Crystals of space group Pnnm: calculated lattice parameter c and band gap

Using SIESTA 5.4.2 with WC, I obtained lattice parameter c and band gap for 8 crystals of space group Pnnm. These are listed in the table.

```
crystal   c (Å)  band gap (eV)
OsAs2    3.0298            0.6
InS      3.9847            0.5
InTe     4.4035            0.0
FeSe2    3.5464            0.3
FeB4     3.0085            0.0
NiAs2    3.5263            0.0
Ti2CN    2.9741            0.0
InSe     4.1593            0.2
```

Comparing the band gap with the lattice parameter c, I find no consistent pattern.